## Films that contain magnesium and their calculated ionisation energy, minimum direct gap and electron affinity

For this numerical experiment the ionisation energy, minimum direct gap and electron affinity of 10 films that contain magnesium were calculated with HSE06, using VASP, and the results are collected in the following table. The geometries entering the calculations had been obtained earlier by relaxation with r2SCAN.

| crystal | crystal structure | film | ionisation energy (eV) | minimum direct gap (eV) | electron affinity (eV) |
|---|---|---|---|---|---|
| MgSc2GeO6(010) | P2_1/c | 10.6 Å | 7.4 | 4.633 | 2.789 |
| MgZn2CdS4(010) | Cm | 5.9 Å | 6.8 | 3.656 | 3.163 |
| MgScGa(110) | half-Heusler | 9.0 Å | 4.1 | 0.467 | 3.697 |
| Mg5ZnO6(010) | Cmmm | 19.0 Å | 5.5 | 4.980 | 1.514 |
| MgZnO2(11-20) | P3m1 | 9.8 Å | 6.8 | 3.760 | 3.047 |
| MgNb2S4(100) | Pnnm | 5.7 Å | 4.4 | 0.805 | 3.643 |
| Mg2Si(311) | antifluorite | 17.2 Å | 4.0 | 0.375 | 3.590 |
| Mg2C(110) | antifluorite | 11.5 Å | 4.3 | 1.184 | 3.118 |
| CaMg2Sb2(10-11) | P-3m1 | 14.2 Å | 5.3 | 1.686 | 3.736 |
| MgO(11-20) | wurtzite | 5.0 Å | 6.4 | 4.196 | 2.198 |

The minimum direct gap spans a range from 0.375 eV for Mg2Si(311) up to 4.980 eV for Mg5ZnO6(010). The minimum direct gap and the ionisation energy broadly rise together: crystals whose minimum direct gap is larger usually also have a higher ionisation energy.

One pair that departs from this trend is Mg5ZnO6(010) and MgZn2CdS4(010). Although the minimum direct gap of Mg5ZnO6(010) is larger (4.980 eV compared with 3.656 eV), its ionisation energy of 5.5 eV is lower than the 6.8 eV found for MgZn2CdS4(010). Averaged over the 4 crystals that contain oxygen, the minimum direct gap comes to 4.392 eV, compared with 1.362 eV for the others.